# Density of states near the Fermi level, volume per atom and formation energy in a set of crystals that contain copper

The table below lists density of states near the Fermi level, volume per atom and formation energy for 11 crystals that contain copper, calculated with PBEsol in VASP. The mean atomic masses were worked out from the formulas alone.

```
crystal           mean atomic mass (u)  DOS within 0.2 eV of the Fermi level (states/eV per atom)  volume per atom (Å³)  formation energy (eV/atom)
Cu4BiAs (P4mm)                      90                                                       0.33                 15.52                       0.094
Ni3Cu3Sn2 (R3m)                     76                                                       0.45                 13.09                      −0.087
CuAg2Sb (Pmn2_1)                   100                                                       0.24                 17.28                       0.082
Cu5IrWMo (Amm2)                     99                                                       0.62                 12.89                       0.237
CuPd3Sn4 (P-3m1)                   107                                                       0.39                 19.32                      −0.446
AlCu (CsCl type)                    45                                                       0.32                 12.95                      −0.163
InCu2Sb (P-6m2)                     91                                                       0.30                 18.33                      −0.036
Cd4CuAs3 (P-6m2)                    92                                                       0.32                 21.47                       0.137
Fe2CuPtB4 (Pm)                      52                                                       0.47                  8.62                      −0.147
CoNi3Cu2Sn2 (Pm)                    75                                                       0.71                 12.76                      −0.095
NiCu2Sn (P2_1/m)                    76                                                       0.43                 13.28                      −0.100
```

There is a tendency for the density of states near the Fermi level to go down as the volume per atom goes up, with some exceptions. For CuPd3Sn4 and AlCu the order is different: CuPd3Sn4 has the larger volume per atom (19.32 Å³ versus 12.95 Å³), while its density of states near the Fermi level (0.39 states/eV per atom) is higher than that of AlCu (0.32 states/eV per atom).

Among the 3 crystals that contain nickel, the mean density of states near the Fermi level is 0.53 states/eV per atom, compared with 0.37 states/eV per atom for the remaining ones. The density of states near the Fermi level is highest for CoNi3Cu2Sn2, with 0.71 states/eV per atom, and lowest for CuAg2Sb, with 0.24 states/eV per atom.